For 10 crystals of four elements, effective electron masses were calculated with PBEsol+U in VASP and are tabulated below. Geometries come from an earlier relaxation with PBE. The column of mean atomic mass follows directly from each formula.

| crystal | structure | mean atomic mass (u) | electron mass (mₑ) |
|---|---|---|---|
| Zn3Be2Te3Se2 | R3m | 75.5 | 0.135 |
| Ca2Zn3Te3Se2 | R3m | 81.7 | 0.145 |
| ZrSnPb2O6 | R3m | 72.0 | 0.355 |
| CrAgSeS | R3m | 67.7 | 0.363 |
| Gd2AlGaO6 | R-3 | 50.7 | 0.476 |
| Sc2AlGaO6 | R3 | 28.3 | 0.586 |
| Ca2TiSnO6 | I4/m | 34.3 | 0.629 |
| BaCaTi2O6 | P4mm | 36.9 | 0.753 |
| ZrHfGe2O8 | I-4 | 45.2 | 0.799 |
| TaNb2VO10 | P1 | 41.3 | 1.219 |

The effective electron mass is largest for TaNb2VO10, at 1.219 mₑ, and smallest for Zn3Be2Te3Se2, at 0.135 mₑ. Crystals with a larger effective electron mass mostly have a lower mean atomic mass. Counter to this, the mean atomic mass of ZrHfGe2O8 (45.2 u) is higher than that of Sc2AlGaO6 (28.3 u), although ZrHfGe2O8 has the larger effective electron mass (0.799 mₑ against 0.586 mₑ).